The table below covers 9 point defects in crystals that contain tin and gives the distance to the site's neighbours and change in volume per atom of each. HISS calculations in the unnamed code supply every value.

| crystal | crystal structure | defect | mean distance to neighbours (Å) | change in volume (%) |
|---|---|---|---|---|
| Pt2Sn3 | P6_3/mmc | 4.17% Ga | 2.9720 | -0.804 |
| Nb3Sn | Pm-3n | Ga-doped, cell of 32 atoms | 2.8692 | -0.889 |
| V3Sn | Pm-3n | 8.33% Mo | 2.8496 | 0.807 |
| AuSn | NiAs type | Zr-doped, cell of 32 atoms | 2.8438 | -0.434 |
| ZnCuAgSnTe4 | I-4 | Ti-doped, cell of 32 atoms | 2.6220 | -1.006 |
| Zn2Sn2Sb3As | C2 | Si-doped, cell of 32 atoms | 2.5536 | -1.709 |
| Cu2ZnSnS4 | I-4 | Te-doped, cell of 32 atoms | 2.5461 | 1.129 |
| CdSiSnO5 | C2/c | In-doped, cell of 32 atoms | 1.9975 | 3.760 |
| SiSn6O8 | F-43m | 16.7% Ge | 1.8529 | -2.169 |

SiSn6O8 with 16.7% Ge shows the smallest change in volume per atom (-2.169 %), while In-doped CdSiSnO5 shows the largest (3.760 %). The distance to the site's neighbours and the change in volume per atom show no clear relation in this table.